## The density of states near the Fermi level, distance to the site's neighbours and change in volume per atom of point defects in crystals that contain aluminium from calculation

The table below collects the density of states near the Fermi level, distance to the site's neighbours and change in volume per atom of 10 point defects in crystals that contain aluminium, all of which were calculated at the PBE level with VASP.

| crystal | crystal structure | defect | DOS within 0.4 eV of the Fermi level (states/eV per atom) | mean distance to neighbours (Å) | change in volume (%) |
|---|---|---|---|---|---|
| Nb2AlC | R-3m | 14.3% Ga | 0.54 | 3.0493 | -0.09 |
| AlNi | P4/mmm | 12.5% Fe, −1% biaxial strain in the (001) plane | 0.49 | 2.4883 | -0.54 |
| Ta3Al5 | Pmmm | 16.7% Zr, +1.2% biaxial strain in the (010) plane | 0.47 | 2.9021 | 1.20 |
| AlFeCo2 | Heusler | Mn-doped, cell of 32 atoms | 0.41 | 2.4877 | 0.00 |
| Al | fcc | 6.25% Pb | 0.40 | 3.0250 | 7.32 |
| ZrAl3 | I4/mmm | Hg-doped, cell of 36 atoms | 0.40 | 2.9716 | 0.89 |
| TiNb3Al2C2 | P3m1 | N-doped, cell of 32 atoms | 0.38 | 2.1472 | -0.45 |
| Al2Cu | antifluorite | 12.5% Co | 0.35 | 2.4218 | -0.55 |
| AlCu | P4/mmm | Ag-doped, cell of 32 atoms | 0.26 | 2.7581 | -0.34 |
| Al2NiCu | P4/mmm | 6.25% Ga | 0.24 | 2.7257 | 0.14 |

In most of these crystals a larger change in volume per atom is matched by a larger distance to the site's neighbours, although this holds as a tendency rather than a rule. A counterexample is provided by Ta3Al5 with 16.7% Zr, whose change in volume per atom is larger than that of Nb2AlC with 14.3% Ga (1.20 % against -0.09 %) while its distance to the site's neighbours is smaller (2.9021 Å against 3.0493 Å).